Below are 8 crystals of two elements. For each one, VASP calculations at the LAK level give the density, volume per atom and density of states near the Fermi level shown.

```
crystal  structure  density (g/cm³)  volume per atom (Å³)  DOS within 0.2 eV of the Fermi level (states/eV per atom)
ScP      rock salt            3.270                  19.3                                                       0.09
ScAs     rock salt            4.702                  21.2                                                       0.10
ScSb     rock salt            5.237                  26.4                                                       0.15
CoB      CsCl type            7.589                   7.6                                                       0.41
SmO      rock salt            8.248                  16.7                                                       0.94
MoSb       WC type            8.841                  20.4                                                       0.42
PtSb     rock salt           11.989                  21.9                                                       0.46
PtRh          R-3m           16.214                  15.3                                                       1.74
```

The density of states near the Fermi level is highest for PtRh, at 1.74 states/eV per atom, and lowest for ScP, at 0.09 states/eV per atom. As the density rises, the density of states near the Fermi level tends to rise too. MoSb and SmO go against the tendency. The density of MoSb is higher (8.841 g/cm³, compared with 8.248 g/cm³), and still its density of states near the Fermi level is lower: 0.42 states/eV per atom compared with 0.94 states/eV per atom. The series ScP 0.09 states/eV per atom, ScAs 0.10 states/eV per atom, ScSb 0.15 states/eV per atom replaces one element by the next one down its group. The density of states near the Fermi level grows at each step. The 3 crystals that contain scandium have a mean density of states near the Fermi level of 0.11 states/eV per atom. The others average 0.79 states/eV per atom.